Calculated mean nearest-neighbour distance and density for crystals of space group P6_3/mmc that contain boron

None of the values in this table are measured. The mean nearest-neighbour distance and density of these 9 crystals of space group P6_3/mmc that contain boron come from LDA calculations carried out in SIESTA. Do not confuse the mean atomic mass with the calculated values. It is taken from the formula.

```
crystal,mean nearest-neighbour distance (Å),density (g/cm³),mean atomic mass (u)
AgPbB,2.54,9.82,108.63
AgSnB,2.47,7.68,79.13
ReB2,1.95,12.97,69.28
WB2,1.92,12.77,68.49
BSb,2.14,4.90,66.28
AgGeB,2.31,7.33,63.77
AgSiB,2.25,6.02,48.92
MgAgBO3,1.69,5.24,31.83
RbMgBO3,1.73,4.16,28.10
```

On the whole, mean atomic mass and mean nearest-neighbour distance move in the same direction here. Crystals with a higher mean atomic mass mostly show a larger mean nearest-neighbour distance. The tendency does not hold everywhere. Take ReB2 and AgGeB: ReB2 has the higher mean atomic mass, 69.28 u against 63.77 u, but its mean nearest-neighbour distance of 1.95 Å is smaller than the 2.31 Å of AgGeB.